### Crystals of space group P-3m1 and their calculated c-axis product of resistivity and mean free path and mean nearest-neighbour distance

We have now completed PBEsol calculations in VASP 6.6.1 for 12 crystals of space group P-3m1, and the table below gives the resulting c-axis product of resistivity and mean free path and mean nearest-neighbour distance for each of them.

| crystal | c-axis product of resistivity and mean free path (×10⁻¹⁶ Ω m²) | mean nearest-neighbour distance (Å) |
|---|---|---|
| Sc2TiRu3 | 7.522 | 2.6696 |
| PtRu2 | 8.575 | 2.6365 |
| In3Au2 | 11.625 | 2.8043 |
| InAg | 11.767 | 2.8730 |
| AlRu3Si2 | 12.304 | 2.5064 |
| Ag3Pd2 | 14.069 | 2.6481 |
| TiAg | 15.401 | 2.8023 |
| SrCd2Si2 | 16.066 | 2.7474 |
| Ta3C2 | 16.393 | 2.1670 |
| PdPtSn2 | 18.238 | 2.7275 |
| CaSi2Ge2 | 30.180 | 2.5801 |
| Ti3Al2Mo | 44.491 | 2.6739 |

Of all the entries, Ti3Al2Mo shows the largest c-axis product of resistivity and mean free path, namely 44.491 ×10⁻¹⁶ Ω m², and Sc2TiRu3 the smallest, namely 7.522 ×10⁻¹⁶ Ω m². The mean nearest-neighbour distance and the c-axis product of resistivity and mean free path do not appear to be connected in any clear way for these crystals.

The mean c-axis product of resistivity and mean free path of the 3 crystals that contain ruthenium is 9.467 ×10⁻¹⁶ Ω m². The crystals that remain have a mean c-axis product of resistivity and mean free path of 19.803 ×10⁻¹⁶ Ω m². Although the mean nearest-neighbour distance of Sc2TiRu3 (2.6696 Å) is very close to that of Ti3Al2Mo (2.6739 Å), the two differ clearly in c-axis product of resistivity and mean free path, with 7.522 ×10⁻¹⁶ Ω m² against 44.491 ×10⁻¹⁶ Ω m².